## A table of crystals of four elements and their maximum atomic spin moments

For a first look at crystals of four elements, the table shows the maximum atomic spin moments of 16 of them, as calculated with LDA in VASP. A different method, PBE+D3(BJ), was used earlier to relax the crystal structures. The mean atomic mass only depends on which atoms are in the formula, so it is not part of the calculated results.

```
crystal    structure  mean atomic mass (u)  max. spin moment of an atom (μB)
TiReSe2S2      P-6m2                 76.02                               0.1
VInSe2S2        P3m1                 64.64                               0.6
ZrVAs2Cl2         Pm                 60.49                               0.6
ZrVSe2S2          Pm                 60.70                               0.8
VMoSe2S2        P3m1                 61.49                               0.3
CrWAs2Cl2      P-6m2                 76.10                               0.2
ZrVSe3S         P3m1                 68.52                               0.9
VPSe2S2         P3m1                 50.66                               0.3
MgCuPI           R3m                 61.43                               0.0
ZrHfVSe6        P3m1                 88.28                               1.7
CrWGe2Te6         R3                114.67                               3.0
V2Sn2SeS7       P3m1                 53.56                               1.1
ScVSe2S2        P3m1                 52.99                               0.7
ReWTeS3         P3m1                 98.97                               0.0
V2Re2TeS7       P3m1                 68.86                               0.0
V2W2TeS7        P3m1                 68.47                               0.4
```

On average, the maximum atomic spin moment is 0.0 μB for the 3 crystals that contain rhenium and 0.8 μB for the remaining ones. Knowing the maximum atomic spin moment of a crystal here does not tell you much about its mean atomic mass.